The table below lists the formation energy and volume per atom of 11 crystals with the Heusler structure, all calculated with SevenNet-l3i5 in SevenNet 0.13.0.

| crystal | formation energy (eV/atom) | volume per atom (Å³) |
|---|---|---|
| MgSc2Al | -0.2742 | 20.959 |
| MgScAg2 | -0.2885 | 19.475 |
| LiAg2Sn | -0.2366 | 18.769 |
| ZrAlGa2 | -0.1986 | 18.074 |
| TaRu2Sn | -0.2781 | 16.380 |
| ScNbRu2 | -0.5413 | 16.237 |
| TiTaRu2 | -0.5680 | 15.386 |
| AlRu2Mo | -0.5069 | 14.330 |
| TiAlRu2 | -0.7849 | 14.160 |
| AlCuPd2 | -0.6264 | 14.013 |
| LiGa2Ni | -0.3914 | 12.958 |

A larger volume per atom tended to go with a higher formation energy in this table. Against this tendency, the formation energy of TiTaRu2 (-0.5680 eV/atom) was lower than that of LiGa2Ni (-0.3914 eV/atom), even though TiTaRu2 had the larger volume per atom (15.386 Å³ against 12.958 Å³). The comparison of MgSc2Al with ZrAlGa2 likewise gave an exception. With 20.959 Å³, MgSc2Al had the larger volume per atom (18.074 Å³ for ZrAlGa2), but its formation energy (-0.2742 eV/atom) was lower than that of ZrAlGa2 (-0.1986 eV/atom). The mean formation energy was -0.5358 eV/atom among the 5 crystals that contain ruthenium and -0.3359 eV/atom among the rest. At the top of the range for formation energy stood ZrAlGa2 with -0.1986 eV/atom, and at the bottom stood TiAlRu2 with -0.7849 eV/atom.